Listed here are 10 crystals of space group Pmn2_1 with their lattice parameter a and Poisson's ratio, all calculated with PET-OMat-S+D3(BJ) using UPET.

| crystal | a (Å) | Poisson's ratio |
|---|---|---|
| MgMnTe2 | 4.50 | 0.386 |
| CsRbPb2I6 | 4.76 | 0.295 |
| In2AsP | 4.24 | 0.292 |
| BiSbS2I2 | 4.08 | 0.285 |
| In2SbP | 4.39 | 0.281 |
| Al2AsP | 3.93 | 0.276 |
| WMoTe2Se2 | 3.34 | 0.262 |
| BiSbS2Br2 | 3.99 | 0.261 |
| Ga2AsP | 3.93 | 0.249 |
| WMoTeSe3 | 3.33 | 0.244 |

Of the crystals listed, MgMnTe2 has the highest Poisson's ratio (0.386) and WMoTeSe3 the lowest Poisson's ratio (0.244). There is a general tendency for a higher Poisson's ratio to be accompanied by a larger lattice parameter a. Compare Al2AsP with BiSbS2Br2: the Poisson's ratio is 0.276 for Al2AsP and 0.261 for BiSbS2Br2, so higher for Al2AsP, whereas the lattice parameter a of Al2AsP, 3.93 Å, is smaller than that of BiSbS2Br2, 3.99 Å. The series Al2AsP 0.276, Ga2AsP 0.249, In2AsP 0.292 shows no steady trend in Poisson's ratio down the group.